# Band gap and refractive index of crystals of space group Cmc2_1

This table contains 10 crystals of space group Cmc2_1 with their band gap and refractive index, calculated with r2SCAN in the unnamed plane-wave code.

| crystal | band gap (eV) | long-wavelength refractive index |
|---|---|---|
| Li2SiO3 | 6.07 | 1.60 |
| Al3BN4 | 4.39 | 2.10 |
| ScTaO4 | 4.15 | 2.13 |
| YTaO4 | 4.12 | 2.10 |
| LaTaO4 | 3.88 | 2.17 |
| MgZrTiO5 | 3.74 | 2.04 |
| Ti2N2O | 2.44 | 2.35 |
| Ga2BP3 | 1.42 | 3.12 |
| ZnCd2Te3 | 1.37 | 2.73 |
| B3Sb2P | 1.11 | 3.24 |

The data show a general tendency for refractive index to fall as band gap rises. The tendency does not hold for ScTaO4 compared with MgZrTiO5. Although ScTaO4 has the larger band gap (4.15 eV, against 3.74 eV for MgZrTiO5), its refractive index of 2.13 is higher than the 2.04 of MgZrTiO5. The largest value of refractive index belongs to B3Sb2P (3.24), the smallest to Li2SiO3 (1.60).